The table below lists defect formation energy, outward shift of the neighbours and maximum shift of a host atom for 18 magnesium vacancies in crystals that contain oxygen, all calculated at the PBE level with VASP 6.6.1.

| crystal | crystal structure | defect | defect formation energy (eV) | mean outward shift of neighbours (Å) | max. shift of a host atom (Å) |
|---|---|---|---|---|---|
| MgSb2O6 | P4_2/mnm | Mg vacancy, cell of 35 atoms | 9.65 | 0.050 | 0.1 |
| MgZn4O5 | R-3m | Mg vacancy, cell of 39 atoms | 6.79 | 0.149 | 0.2 |
| MgTi2O5 | Cmcm | Mg vacancy, cell of 47 atoms | 8.92 | 0.091 | 0.2 |
| MgCdSn2O6 | R3 | Mg vacancy, cell of 39 atoms | 8.94 | 0.133 | 0.2 |
| Mg2CoO4 | spinel | Mg vacancy, cell of 27 atoms | 6.85 | 0.140 | 0.2 |
| MgZnO2 | R-3m | Mg vacancy, −1.6% biaxial strain in the (0001) plane, cell of 27 atoms | 6.94 | 0.179 | 0.2 |
| Mg2TiSiO6 | Cm | Mg vacancy (6-fold site), cell of 29 atoms | 7.64 | 0.065 | 0.2 |
| Mg5Zn2O7 | C2/m | Mg vacancy (site 3 of 3), cell of 41 atoms | 7.24 | 0.164 | 0.2 |
| MgZnGe2O6 | R3 | Mg vacancy, cell of 39 atoms | 8.74 | 0.082 | 0.2 |
| MgNiO2 | R-3m | Mg vacancy, cell of 27 atoms | 4.69 | 0.186 | 0.2 |
| Mg3ZnO4 | P-6m2 | Mg vacancy (site 1 of 2), cell of 31 atoms | 7.67 | 0.162 | 0.2 |
| Mg2GeSnO6 | R3 | Mg vacancy (site 1 of 2), cell of 39 atoms | 8.52 | 0.121 | 0.2 |
| MgZn2O3 | Cm | Mg vacancy (site 1 of 2), cell of 23 atoms | 7.93 | 0.212 | 0.2 |
| MgZnCdO3 | P3m1 | Mg vacancy, cell of 23 atoms | 7.98 | 0.257 | 0.3 |
| MgHf2ZnO6 | R3 | Mg vacancy, cell of 39 atoms | 7.87 | 0.234 | 0.3 |
| Mg2Zn3O5 | R3m | Mg vacancy (site 1 of 2), cell of 29 atoms | 8.11 | 0.295 | 0.3 |
| Mg4MnO5 | R-3m | Mg vacancy (site 1 of 2), cell of 39 atoms | 3.53 | 0.214 | 0.4 |
| Mg4SiSnO8 | P2/m | Mg vacancy (5-fold site), cell of 27 atoms | 7.30 | 0.160 | 0.5 |

For outward shift of the neighbours, the range runs from 0.050 Å for the Mg vacancy in MgSb2O6 up to 0.295 Å for the Mg vacancy in Mg2Zn3O5. With some exceptions, the crystals whose outward shift of the neighbours is larger also show a larger maximum shift of a host atom. The trend does not hold for the Mg vacancy in MgZn2O3 and the Mg vacancy in Mg4SiSnO8. Although the Mg vacancy in MgZn2O3 has the larger outward shift of the neighbours (0.212 Å against 0.160 Å), its maximum shift of a host atom is smaller: 0.2 Å against 0.5 Å. Each defect is neutral, and its energy is for atoms exchanged with the pure elements.